### Maximum shift of a host atom, defect formation energy and outward shift of the neighbours of aluminium vacancies in crystals that contain oxygen

The table below lists the maximum shift of a host atom, defect formation energy and outward shift of the neighbours of 7 aluminium vacancies in crystals that contain oxygen, all calculated with MACE-MPA-0 in MACE.

| crystal | crystal structure | defect | max. shift of a host atom (Å) | defect formation energy (eV) | mean outward shift of neighbours (Å) |
|---|---|---|---|---|---|
| La3Al3N2O6 | Cm | Al vacancy (3-fold site), cell of 27 atoms | 1.88 | 6.706 | 0.037 |
| Zn2Al3InO8 | Cm | Al vacancy (site 2 of 3), cell of 27 atoms | 0.96 | 10.817 | 0.327 |
| ScAlO3 | R3c | Al vacancy, cell of 39 atoms | 0.26 | 11.541 | 0.161 |
| Mg2Al3GaO8 | R-3m | Al vacancy, cell of 27 atoms | 0.25 | 11.983 | 0.189 |
| ZnAl2O4 | spinel | Al vacancy, cell of 27 atoms | 0.21 | 11.518 | 0.194 |
| AlGaO3 | R3c | Al vacancy, cell of 39 atoms | 0.21 | 12.007 | 0.153 |
| YAlO3 | Pnma | Al vacancy, cell of 39 atoms | 0.19 | 11.639 | 0.146 |

Of all entries, the Al vacancy in YAlO3 has the smallest maximum shift of a host atom at 0.19 Å, whereas the Al vacancy in La3Al3N2O6 reaches 1.88 Å, the largest maximum shift of a host atom listed. Crystals with a larger maximum shift of a host atom tend to have a lower defect formation energy. This does not hold for the Al vacancy in Mg2Al3GaO8 compared with the Al vacancy in ZnAl2O4. With a larger maximum shift of a host atom, 0.25 Å versus 0.21 Å, the Al vacancy in Mg2Al3GaO8 nonetheless has a higher defect formation energy, 11.983 eV versus 11.518 eV. All defects are treated as neutral. Their energies are given for atoms exchanged with the pure elements.